## Electron affinity, surface energy and band gap for a set of films with (110) faces

We calculated electron affinity, surface energy and band gap for 13 films with (110) faces with r2SCAN. The unnamed code was used for all runs. The results are listed below.

| crystal | crystal structure | film | electron affinity (eV) | surface energy (J/m²) | band gap (eV) |
|---|---|---|---|---|---|
| TiO2(110) | P4_2/mnm | 9.7 Å | 5.950 | 0.956 | 1.75 |
| CdSiP2(110) | I-42d | 10.0 Å | 4.388 | 0.814 | 1.25 |
| Pb2SeS(110) | P2/m | 11.0 Å | 3.962 | 0.408 | 0.99 |
| Ga2GeTe(110) | I-42d | 4.2 Å | 3.861 | 0.493 | 1.39 |
| NbBiO4(110) | Cmc2_1 | 3.8 Å | 3.737 | 0.421 | 3.47 |
| AlN(110) | zinc blende | 4.6 Å | 3.219 | 2.611 | 2.08 |
| CuI(110) | zinc blende | 10.6 Å | 2.791 | 0.143 | 2.02 |
| MgO(110) | rock salt | 6.0 Å | 2.308 | 2.429 | 2.60 |
| BaSe(110) | rock salt | 9.3 Å | 1.774 | 0.655 | 2.32 |
| Rb2Se(110) | antifluorite | 17.2 Å | 1.491 | 0.243 | 1.99 |
| Li4HN(110) | I4_1/a | 5.1 Å | 1.418 | 0.881 | 1.94 |
| LiF(110) | rock salt | 15.6 Å | 0.607 | 0.935 | 6.96 |
| SrF2(110) | fluorite | 8.2 Å | 0.552 | 0.638 | 6.37 |

In most cases, the crystal with the larger band gap has the smaller electron affinity. The tendency does not hold for NbBiO4(110) and Li4HN(110). Here NbBiO4(110) has the larger band gap, 3.47 eV against 1.94 eV, but a larger electron affinity, 3.737 eV against 1.418 eV. The band gap ranges from 0.99 eV for Pb2SeS(110) to 6.96 eV for LiF(110).